Table of formation energy, band gap, density and mean nearest-neighbour distance for crystals of space group C2/m

The unnamed code was used with r2SCAN to calculate the formation energy, band gap, density and mean nearest-neighbour distance of the 14 crystals of space group C2/m tabulated below.

\begin{tabular}{lrrrr}
\hline
crystal & formation energy (eV/atom) & band gap (eV) & density (g/cm³) & mean nearest-neighbour distance (Å) \\
\hline
VAu4 & -0.09 & 0.00 & 16.4 & 2.831 \\
Ta2Br & 0.12 & 0.00 & 12.6 & 2.681 \\
Hf2Nb5N7 & -1.36 & 0.00 & 9.9 & 2.184 \\
Ca3ZrHf2N6 & -1.80 & 0.85 & 6.9 & 2.298 \\
CoMo2S4 & -0.74 & 0.00 & 5.9 & 2.324 \\
ScGa2Cu3O6 & -1.85 & 1.77 & 5.7 & 1.888 \\
Sr4MnPdO6 & -2.49 & 0.00 & 5.7 & 2.149 \\
GaInSe3 & -0.54 & 0.00 & 5.6 & 2.562 \\
BaW2S6 & -1.01 & 0.78 & 5.1 & 2.418 \\
W2S3O3 & -1.21 & 0.00 & 5.0 & 2.005 \\
Mg3Zn2O5 & -2.40 & 3.54 & 5.0 & 2.103 \\
Sc4Al3N7 & -1.78 & 0.76 & 4.2 & 2.058 \\
Na4AlGaNi2F14 & -2.97 & 3.25 & 3.6 & 1.954 \\
MgP2O6 & -2.34 & 5.88 & 3.0 & 1.577 \\
\hline
\end{tabular}

The largest mean nearest-neighbour distance in the table belongs to VAu4 (2.831 Å), and the smallest to MgP2O6 (1.577 Å). There is a broad tendency for a higher formation energy to go with a larger mean nearest-neighbour distance. ScGa2Cu3O6 and Sr4MnPdO6 go against this tendency. The formation energy of ScGa2Cu3O6 is higher (-1.85 eV/atom compared with -2.49 eV/atom), but its mean nearest-neighbour distance, at 1.888 Å, is smaller than the 2.149 Å of Sr4MnPdO6. W2S3O3 is a further exception: its formation energy of -1.21 eV/atom is higher than the -1.80 eV/atom of Ca3ZrHf2N6, yet its mean nearest-neighbour distance of 2.005 Å is smaller than that of Ca3ZrHf2N6 (2.298 Å).